### Computed Young's modulus and elastic constant C11 of crystals of space group I4_1/amd

Each of the 9 crystals of space group I4_1/amd in the table has been treated with PET-MAD-S 1.6 in UPET, and the Young's modulus and elastic constant C11 given there are the results of these calculations.

```
crystal  Young's modulus (GPa)  C11 (GPa)
SiO2                       403     496.89
ZrTiC2                     390     450.32
ScInN2                     297     326.23
V2N                        278     485.24
TiRu2                      123     223.55
HfO2                       109     354.86
CaWO4                       81     153.62
WPbO4                       48     113.27
BaLi4P2                     32      69.41
```

Crystals with a higher Young's modulus tend to have a higher elastic constant C11 as well. Counter to this trend, the Young's modulus of ZrTiC2 (390 GPa) is higher than that of V2N (278 GPa), and yet the elastic constant C11 of ZrTiC2 (450.32 GPa) is lower than that of V2N (485.24 GPa). Within this set, SiO2 shows the highest elastic constant C11 and BaLi4P2 the lowest.